Calculated gap between filled and empty levels, defect formation energy and outward shift of the neighbours of point defects in crystals that contain germanium

For 17 point defects in crystals that contain germanium, the gap between filled and empty levels, defect formation energy and outward shift of the neighbours listed here were calculated with r2SCAN, using the unnamed code.

<table>
<tr><th>crystal</th><th>crystal structure</th><th>defect</th><th>gap between filled and empty levels (eV)</th><th>defect formation energy (eV)</th><th>mean outward shift of neighbours (Å)</th></tr>
<tr><td>HfGeO4</td><td>P6_3mc</td><td>O vacancy (site 2 of 2), cell of 35 atoms</td><td>4.234</td><td>4.4</td><td>-0.334</td></tr>
<tr><td>SiGeSnN4</td><td>Pm</td><td>Si-on-Sn antisite (site 1 of 2), cell of 28 atoms</td><td>2.321</td><td>-4.2</td><td>-0.265</td></tr>
<tr><td>SiGe</td><td>zinc blende</td><td>Si-on-Ge antisite, cell of 32 atoms</td><td>0.792</td><td>0.0</td><td>-0.034</td></tr>
<tr><td>Si2GeO6</td><td>C2</td><td>O vacancy (site 2 of 3), cell of 35 atoms</td><td>5.422</td><td>4.4</td><td>-0.281</td></tr>
<tr><td>SiGe2Sn</td><td>P-4m2</td><td>Ge-on-Sn antisite, cell of 32 atoms</td><td>0.304</td><td>-0.1</td><td>-0.131</td></tr>
<tr><td>Si5GeC4</td><td>I-4</td><td>Ge-on-Si antisite (4-fold site), cell of 40 atoms</td><td>1.194</td><td>1.1</td><td>0.077</td></tr>
<tr><td>SiGe2Sn3N8</td><td>Pm</td><td>Sn vacancy (site 1 of 3), cell of 27 atoms</td><td>0.628</td><td>7.8</td><td>0.099</td></tr>
<tr><td>Mg2TiGeO6</td><td>R3</td><td>Ti-on-Mg antisite (site 2 of 2), cell of 40 atoms</td><td>0.000</td><td>1.0</td><td>-0.032</td></tr>
<tr><td>SiGe9</td><td>I-4</td><td>Ge-on-Si antisite, cell of 40 atoms</td><td>0.528</td><td>0.0</td><td>0.041</td></tr>
<tr><td>Si11Ge3</td><td>Cm</td><td>Ge vacancy (site 2 of 3), cell of 55 atoms</td><td>0.000</td><td>3.8</td><td>-0.301</td></tr>
<tr><td>Co2SiGe</td><td>P2_1</td><td>Co vacancy (next to 6 Co, 3 Ge and 4 Si), cell of 31 atoms</td><td>0.000</td><td>0.9</td><td>-0.031</td></tr>
<tr><td>CuAgHgGeTe4</td><td>I-4</td><td>Ag vacancy, cell of 31 atoms</td><td>0.000</td><td>0.5</td><td>-0.194</td></tr>
<tr><td>Si4Ge5Sn</td><td>I-4m2</td><td>Ge vacancy (site 1 of 3), cell of 29 atoms</td><td>0.000</td><td>1.5</td><td>-0.638</td></tr>
<tr><td>GeS</td><td>–</td><td>S-on-Ge antisite, sheet, cell of 32 atoms</td><td>1.728</td><td>1.2</td><td>0.219</td></tr>
<tr><td>SiGe3O8</td><td>C2/m</td><td>Si vacancy, cell of 47 atoms</td><td>0.307</td><td>15.6</td><td>0.130</td></tr>
<tr><td>Ge2SiN4</td><td>Cc</td><td>N vacancy (site 2 of 4), cell of 27 atoms</td><td>0.425</td><td>3.6</td><td>-0.071</td></tr>
<tr><td>Si6GeSn3C2</td><td>P3</td><td>Si-on-C antisite (site 1 of 2), cell of 36 atoms</td><td>0.530</td><td>0.2</td><td>0.330</td></tr>
</table>

Of the crystals listed, the Si vacancy in SiGe3O8 has the highest defect formation energy, 15.6 eV, and the Si-on-Sn antisite in SiGeSnN4 the lowest, -4.2 eV. In this table the gap between filled and empty levels and the defect formation energy show no clear relation. Although the Ge-on-Sn antisite in SiGe2Sn and the Si vacancy in SiGe3O8 are almost alike in gap between filled and empty levels, at 0.304 eV and 0.307 eV, their defect formation energies of -0.1 eV and 15.6 eV are clearly apart. The defects are neutral, and their energies are for atoms exchanged with the pure elements.